**Calculated substitution energy and change in volume per atom for point defects in crystals that contain silicon**

The table lists the substitution energy and change in volume per atom of 9 point defects in crystals that contain silicon, all calculated with PET-MAD-S 1.6 in UPET.

| crystal | crystal structure | defect | substitution energy (eV) | change in volume (%) |
|---|---|---|---|---|
| SiGe2 | P3m1 | N-doped, cell of 24 atoms | 1.753 | -4.43 |
| BaAlSi | P-6m2 | La-doped, cell of 24 atoms | -0.470 | -2.30 |
| SiSn2Pb | P2_1/m | As-doped, cell of 32 atoms | -0.231 | -1.47 |
| TlPt5Si | P4/mmm | Pb-doped, +2.25% biaxial strain in the (001) plane, cell of 28 atoms | -0.227 | 0.32 |
| TiSi | Cmmm | Ta-doped, cell of 32 atoms | 0.698 | 0.40 |
| Li4HgRh2Si | R3m | Ga-doped, cell of 32 atoms | 0.312 | 1.03 |
| Si3Ge2 | C2/m | Sb-doped, cell of 40 atoms | 0.682 | 1.23 |
| Si7C | R3m | H-doped, cell of 32 atoms | -0.555 | 4.84 |
| Si2GeN4 | Imma | Bi-doped, cell of 28 atoms | 5.866 | 5.00 |

We find the highest substitution energy for Bi-doped Si2GeN4, at 5.866 eV, and the lowest substitution energy for H-doped Si7C, at -0.555 eV. Here the substitution energy gives no clear guide to the change in volume per atom. On average, the substitution energy is 2.767 eV for the 3 crystals that contain germanium and -0.079 eV for the others. These are neutral defects. Their energies use the pure elements as the reservoir for exchanged atoms.